### Calculated formation energy and bulk modulus for crystals that contain boron

The table lists formation energy and bulk modulus for 6 crystals that contain boron, calculated at the PBE level with VASP. Unlike the other columns, the mean atomic mass follows directly from the formula. The calculations cover crystals that may never have been made. They do not show which of them can be prepared.

| crystal | formation energy (eV/atom) | mean atomic mass (u) | bulk modulus (GPa) |
|---|---|---|---|
| AlGa2B3P3N3 (P31m) | -0.520 | 28 | 157.8 |
| BaB6 (Pm-3m) | -0.409 | 29 | 144.8 |
| BAs (zinc blende) | -0.018 | 43 | 131.9 |
| GaBSbP (R3m) | -0.043 | 58 | 82.4 |
| AlBBiAs (P3m1) | 0.198 | 80 | 66.8 |
| Al4B2Sb4AsP (P3m1) | 0.029 | 60 | 65.6 |

Where the formation energy is higher, the mean atomic mass is mostly higher too. The tendency does not hold for BAs and GaBSbP. With a higher formation energy (-0.018 eV/atom against -0.043 eV/atom), BAs still has a lower mean atomic mass (43 u against 58 u). AlBBiAs has the highest formation energy in the table (0.198 eV/atom), and AlGa2B3P3N3 has the lowest formation energy (-0.520 eV/atom).